Densities of states near the Fermi level in crystals of four elements

The densities of states near the Fermi level of 10 crystals of four elements were calculated with PBE, using FLEUR, and are collected in the table. Structural relaxation preceded the calculations and was carried out with LDA. The column for mean atomic mass is derived from the formula and does not depend on the calculations.

```
crystal     structure  DOS within 0.2 eV of the Fermi level (states/eV per atom)  mean atomic mass (u)
MnFeCo3Ni3       Pmmm                                                      1.128                    58
RbScCuN2        P-4m2                                                      0.700                    44
Mn2Al2SnPb       P4mm                                                      0.623                    82
LiAlPbAs2        Pmmm                                                      0.466                    78
Al4Ni2AgIr     P4/mmm                                                      0.425                    66
HfNb2CN2         P3m1                                                      0.403                    67
CoNiSiGe       Pmn2_1                                                      0.348                    55
Li2Zn4PdPt       R-3m                                                      0.295                    72
Li2Zn2InSb        R3m                                                      0.278                    64
Mg2PbPBr3      P4/mmm                                                      0.120                    75
```

The density of states near the Fermi level of MnFeCo3Ni3, 1.128 states/eV per atom, is the highest density of states near the Fermi level in the set. At the other end lies Mg2PbPBr3, with 0.120 states/eV per atom. Sorting the crystals by density of states near the Fermi level does not produce any clear ordering in mean atomic mass. Not all of these crystals are necessarily accessible. Calculations of this kind do not decide the question, and some crystals exist only on paper.